**Calculated mean nearest-neighbour distance and density of crystals of space group P4/nmm**

We report the mean nearest-neighbour distance and density of 13 crystals of space group P4/nmm, calculated at the SevenNet-0 level with SevenNet 0.13.0. Values of the mean atomic mass are derived from the formula rather than from the calculations.

| crystal | mean nearest-neighbour distance (Å) | density (g/cm³) | mean atomic mass (u) |
|---|---|---|---|
| PbClF | 2.75 | 6.9 | 87.2 |
| BaZnNF | 2.40 | 5.8 | 58.9 |
| LaSnO | 2.61 | 6.4 | 91.2 |
| SrAgSBr | 2.86 | 4.8 | 76.9 |
| ZrPtSi | 2.64 | 9.0 | 104.8 |
| ZrGeSb | 2.86 | 7.4 | 95.2 |
| BaCdAsF | 2.75 | 5.9 | 85.9 |
| TaAsO5 | 1.74 | 6.0 | 48.0 |
| ZrPdP2 | 2.60 | 6.6 | 64.9 |
| YBrO | 2.56 | 4.4 | 61.6 |
| ZrPtP2 | 2.61 | 8.8 | 87.1 |
| ZrNbN2 | 2.20 | 7.4 | 53.0 |
| ZrNiP2 | 2.46 | 6.0 | 53.0 |

On the whole, the data show a positive tendency, with a higher mean atomic mass mostly found alongside a larger mean nearest-neighbour distance. SrAgSBr and LaSnO run counter to this tendency. The mean nearest-neighbour distance of SrAgSBr (2.86 Å) exceeds that of LaSnO (2.61 Å), whereas the mean atomic mass of SrAgSBr (76.9 u) is lower than that of LaSnO (91.2 u). ZrPtSi and ZrPdP2 have nearly the same mean nearest-neighbour distance (2.64 Å and 2.60 Å) but clearly different values of the mean atomic mass (104.8 u and 64.9 u). The series ZrNiP2 2.46 Å, ZrPdP2 2.60 Å, ZrPtP2 2.61 Å differs only in one element, taken from successive rows of the same group, and shows a steady increase in the mean nearest-neighbour distance.